### Computed net spin moments per atom of crystals of space group P3m1

Below are the net spin moments per atom of 6 crystals of space group P3m1. These were computed, not measured. We used MS2 as run in VASP 6.6.1. Before these calculations, the structures were relaxed with PBEsol. The mean atomic mass in the table followed directly from each formula.

| crystal | net moment per atom (μB) | mean atomic mass (u) |
|---|---|---|
| MnWSeS | 1.0 | 87 |
| MnHgTeSe | 1.2 | 116 |
| Fe3CoPt2 | 1.8 | 103 |
| InCoCuAg | 0.4 | 86 |
| CoCuAgPd | 0.5 | 84 |
| InCo3Cu3Ag3Pd2 | 0.5 | 85 |

The largest net spin moment per atom belonged to Fe3CoPt2. It came to 1.8 μB. The smallest belonged to InCoCuAg, at 0.4 μB. A larger net spin moment per atom generally went with a higher mean atomic mass. This was a tendency, not a strict rule. Compare CoCuAgPd with InCoCuAg. The net spin moment per atom of CoCuAgPd was 0.5 μB, that of InCoCuAg was 0.4 μB. The mean atomic mass came to 84 u and 86 u. So the mean atomic mass of CoCuAgPd was lower, against the tendency. The mean net spin moment per atom was 0.5 μB for the 3 crystals that contain copper. It was 1.3 μB for all other crystals.